Results for crystals of space group P-4m2 that contain arsenic: band gap, lattice parameter a and maximum zone-centre phonon frequency without LO shift

This table gives the band gap, lattice parameter a and maximum zone-centre phonon frequency without LO shift of 8 crystals of space group P-4m2 that contain arsenic. All values were calculated with LDA using CP2K 2026.2.

```
crystal     band gap (eV)   a (Å)  max. phonon at Γ, no LO shift (cm⁻¹)
AlGa2Sb4As           0.00  4.3434                                 324.6
AlGaIn2As4           0.24  4.1235                                 359.9
GaInAs2              0.00  4.1182                                 244.5
AlSbAs2              0.00  4.0893                                 323.4
GaInAsP              0.32  4.0408                                 349.0
GaAl3As4             1.48  3.9850                                 394.6
Ga3AlAs4             0.77  3.9822                                 384.8
AlGa2AsN4            0.00  3.1930                                 687.9
```

As a rule, though with some exceptions, I find a lower maximum zone-centre phonon frequency without LO shift for crystals whose lattice parameter a is larger. The tendency does not hold for AlGa2Sb4As and GaInAs2. The lattice parameter a of AlGa2Sb4As is larger (4.3434 Å, against 4.1182 Å for GaInAs2). Its maximum zone-centre phonon frequency without LO shift is higher (324.6 cm⁻¹, against 244.5 cm⁻¹). The lattice parameter a ranges from 3.1930 Å for AlGa2AsN4 to 4.3434 Å for AlGa2Sb4As.